**A table of work function, mean nearest-neighbour distance, surface energy and density of states near the Fermi level for films with (10-10) faces**

This table gives calculated work function, mean nearest-neighbour distance, surface energy and density of states near the Fermi level for 16 films with (10-10) faces. The calculations used PBEsol and were run in VASP 6.6.1.

| crystal | crystal structure | film | work function (eV) | mean nearest-neighbour distance (Å) | surface energy (J/m²) | DOS within 0.2 eV of the Fermi level (states/eV per atom) |
|---|---|---|---|---|---|---|
| PtTe(10-10) | NiAs type | 14.6 Å | 4.69 | 2.766 | 0.52 | 0.5 |
| CdAuSn2(10-10) | P-3m1 | 7.8 Å | 4.25 | 2.782 | 0.59 | 0.4 |
| Cu3AuSn4(10-10) | P-3m1 | 7.2 Å | 4.28 | 2.567 | 0.91 | 0.5 |
| Ag(10-10) | hcp | 12.3 Å | 4.53 | 2.825 | 1.02 | 0.3 |
| IrSn(10-10) | NiAs type | 13.8 Å | 4.50 | 2.654 | 1.37 | 0.5 |
| Ni2P(10-10) | P-62m | 20.1 Å | 5.04 | 2.218 | 1.46 | 0.6 |
| NiPd(10-10) | P-3m1 | 9.2 Å | 5.15 | 2.457 | 1.62 | 1.6 |
| Zr(10-10) | hcp | 8.3 Å | 4.47 | 3.004 | 1.84 | 1.7 |
| HfAl2(10-10) | P6_3/mmc | 9.0 Å | 3.96 | 2.705 | 1.87 | 0.5 |
| ZrV2N3(10-10) | P-3m1 | 5.2 Å | 4.58 | 1.901 | 2.26 | 0.5 |
| ZrAlNi(10-10) | P-62m | 17.8 Å | 3.75 | 2.538 | 2.32 | 0.6 |
| RhB(10-10) | NiAs type | 5.8 Å | 4.50 | 2.047 | 2.76 | 0.2 |
| Nb2CN(10-10) | R-3m | 5.4 Å | 4.27 | 2.022 | 2.93 | 0.5 |
| WMo2(10-10) | CdI2 type | 3.8 Å | 4.17 | 2.441 | 3.31 | 1.1 |
| TaN(10-10) | P-62m | 6.0 Å | 3.75 | 1.973 | 3.69 | 0.5 |
| ZrTaC2(10-10) | R-3m | 4.6 Å | 4.21 | 2.090 | 4.08 | 0.7 |

Of all entries, Zr(10-10) has the largest mean nearest-neighbour distance (3.004 Å) and ZrV2N3(10-10) the smallest mean nearest-neighbour distance (1.901 Å). On the whole, the mean nearest-neighbour distance drops as the surface energy rises, though not in every case. Zr(10-10) and Cu3AuSn4(10-10) go against this. Zr(10-10) has the higher surface energy (1.84 J/m² against 0.91 J/m²), yet its mean nearest-neighbour distance is larger (3.004 Å against 2.567 Å).